Crystals that contain aluminium, transverse speed of sound, Young's modulus and mean nearest-neighbour distance

I ran PET-OMat-S calculations in UPET 0.3.1 on 13 crystals that contain aluminium to get their transverse speed of sound, Young's modulus and mean nearest-neighbour distance. The table gives the results. The mean atomic mass is determined by the formula and is not a computed result.

```json
[
  {"crystal": "TaAl2Pt", "structure": "I4/mmm", "transverse speed of sound (km/s)": 1.38, "Young's modulus (GPa)": 61.20, "mean atomic mass (u)": 107.5, "mean nearest-neighbour distance (Å)": 2.8213},
  {"crystal": "Al2In2Sb3As", "structure": "Fmm2", "transverse speed of sound (km/s)": 2.26, "Young's modulus (GPa)": 62.50, "mean atomic mass (u)": 90.5, "mean nearest-neighbour distance (Å)": 2.6388},
  {"crystal": "LuHfNbAl", "structure": "Pmm2", "transverse speed of sound (km/s)": 1.56, "Young's modulus (GPa)": 62.61, "mean atomic mass (u)": 118.3, "mean nearest-neighbour distance (Å)": 3.0129},
  {"crystal": "Al3GaIn4As8", "structure": "I-4m2", "transverse speed of sound (km/s)": 2.55, "Young's modulus (GPa)": 78.04, "mean atomic mass (u)": 75.6, "mean nearest-neighbour distance (Å)": 2.5439},
  {"crystal": "Al5Sb3As2", "structure": "I-4m2", "transverse speed of sound (km/s)": 2.84, "Young's modulus (GPa)": 79.79, "mean atomic mass (u)": 65.0, "mean nearest-neighbour distance (Å)": 2.5871},
  {"crystal": "Al3Sb2P", "structure": "Imm2", "transverse speed of sound (km/s)": 3.00, "Young's modulus (GPa)": 83.26, "mean atomic mass (u)": 59.2, "mean nearest-neighbour distance (Å)": 2.4937},
  {"crystal": "Al2Ga3Sb3P2", "structure": "Cm", "transverse speed of sound (km/s)": 2.78, "Young's modulus (GPa)": 84.94, "mean atomic mass (u)": 69.0, "mean nearest-neighbour distance (Å)": 2.4870},
  {"crystal": "AlIn4P5", "structure": "Imm2", "transverse speed of sound (km/s)": 2.84, "Young's modulus (GPa)": 86.82, "mean atomic mass (u)": 64.1, "mean nearest-neighbour distance (Å)": 2.4965},
  {"crystal": "Al2Pt", "structure": "I4/mcm", "transverse speed of sound (km/s)": 1.93, "Young's modulus (GPa)": 87.77, "mean atomic mass (u)": 83.0, "mean nearest-neighbour distance (Å)": 2.6405},
  {"crystal": "AlInP2", "structure": "R3m", "transverse speed of sound (km/s)": 3.18, "Young's modulus (GPa)": 92.68, "mean atomic mass (u)": 50.9, "mean nearest-neighbour distance (Å)": 2.4257},
  {"crystal": "Al2Se3", "structure": "R-3c", "transverse speed of sound (km/s)": 2.86, "Young's modulus (GPa)": 96.28, "mean atomic mass (u)": 58.2, "mean nearest-neighbour distance (Å)": 2.5513},
  {"crystal": "Zn2CrAl3S8", "structure": "R-3m", "transverse speed of sound (km/s)": 3.51, "Young's modulus (GPa)": 107.78, "mean atomic mass (u)": 37.2, "mean nearest-neighbour distance (Å)": 2.3712},
  {"crystal": "YAl3", "structure": "Cu3Au type", "transverse speed of sound (km/s)": 3.90, "Young's modulus (GPa)": 132.06, "mean atomic mass (u)": 42.5, "mean nearest-neighbour distance (Å)": 3.0153}
]
```

The Young's modulus ranges from 61.20 GPa for TaAl2Pt to 132.06 GPa for YAl3. On the whole, the mean atomic mass is lower where the Young's modulus is higher. An exception I find is Al2Pt, whose Young's modulus (87.77 GPa) is higher than that of Al5Sb3As2 (79.79 GPa) while its mean atomic mass (83.0 u) is higher than that of Al5Sb3As2 (65.0 u).